The table lists volume per atom and band gap for 14 crystals of space group P-4m2. All values were calculated with r2SCAN in the unnamed plane-wave code.

```
crystal      volume per atom (Å³)  band gap (eV)
HfTiO4                       10.5           2.81
Si4GeC3                      12.4           0.00
ZnCdO2                       13.9           0.37
NiPd2RuGe2                   14.4           0.00
Si3C                         14.7           0.00
V2Fe2BiSb                    16.4           0.57
TlCuSnN2                     18.1           0.00
Si3SnO8                      19.3           4.31
Be2TeSe                      19.9           2.29
Hf2AgSb3                     22.8           0.00
Y2AgAuSb4                    24.4           0.00
Al3AgAs2Te2                  26.6           1.19
InCuTe2                      30.4           0.31
CsKNa2Se2                    36.3           2.00
```

The band gap and the volume per atom show no clear relation in this table. Mean band gap: 2.50 eV for the 3 crystals that contain oxygen, 0.58 eV for all others.